### Calculated mean nearest-neighbour distance and density of crystals that contain aluminium

This page gives calculated mean nearest-neighbour distance and density for 17 crystals that contain aluminium. The calculations were done in UPET 0.3.1 at the PET-MAD-S 1.6+D3(BJ) level.

```
crystal,mean nearest-neighbour distance (Å),density (g/cm³)
AlB5N6 (P-62m),1.4825,2.389
AlB3N4 (Pmm2),1.4944,2.200
Al5BN6 (R3),1.7551,3.355
Al2O3 (R3m),1.8605,3.770
Al4B4Sb3AsN4 (P-6m2),1.9381,3.793
YAlGa2N4 (Pm),1.9385,5.153
YAlO3 (R-3c),1.9543,5.431
InAlN2 (Cm),1.9658,5.558
YSc4Al4GaN10 (C2),2.0805,4.806
YSc2Al2N5 (C2/m),2.1159,4.694
AlAsSe2S2 (P-4),2.2562,3.345
Al2GaBSb2As2 (Cm),2.3292,4.812
Al4AsP3 (P-43m),2.3757,2.753
AlGaIn2P4 (Cm),2.3998,4.147
GaAlAs2 (Pmc2_1),2.4424,4.538
Al4SbAs2P (Aem2),2.4455,3.633
GaAl3As4 (P-43m),2.4457,4.145
```

For these crystals, knowing the mean nearest-neighbour distance tells you little about the density. Of all crystals in the table, GaAl3As4 has the largest mean nearest-neighbour distance (2.4457 Å) and AlB5N6 the smallest mean nearest-neighbour distance (1.4825 Å).

A word of caution: some of these crystals exist only on paper, and calculations of this kind can't tell us which ones can be made.